This update covers 10 crystals that contain arsenic, with the effective electron mass and minimum direct gap of each calculated with r2SCAN+D3(BJ) in GPAW 26.7.0. Before these calculations, we relaxed all structures with r2SCAN.

| crystal | structure | electron mass (mₑ) | minimum direct gap (eV) |
|---|---|---|---|
| In5As3P2 | Imm2 | 0.03 | 0.41 |
| LiAsSe2 | C2/m | 0.41 | 0.48 |
| AlGaIn2As4 | Cm | 0.05 | 0.71 |
| Ga5As3P2 | Imm2 | 0.09 | 1.52 |
| Al4As3P | Pmm2 | 0.30 | 1.77 |
| ZnAlAsS | R3m | 0.20 | 1.81 |
| CsHgAs3O6 | R3 | 1.00 | 2.31 |
| Al3As2P | P3m1 | 0.32 | 2.75 |
| CsCdAs3O6 | R3 | 0.90 | 3.21 |
| CsZnAs3O6 | R3 | 0.91 | 3.52 |

Where the minimum direct gap is larger, the effective electron mass is usually larger too. ZnAlAsS and LiAsSe2 go against this. The minimum direct gap of ZnAlAsS is larger (1.81 eV versus 0.48 eV), but its effective electron mass, 0.20 mₑ, is smaller than the 0.41 mₑ of LiAsSe2. The same happens with CsCdAs3O6 and CsHgAs3O6. At 3.21 eV, CsCdAs3O6 has the larger minimum direct gap (2.31 eV for CsHgAs3O6), and still its effective electron mass of 0.90 mₑ is smaller than the 1.00 mₑ found for CsHgAs3O6. The effective electron mass ranges from 0.03 mₑ for In5As3P2 up to 1.00 mₑ for CsHgAs3O6.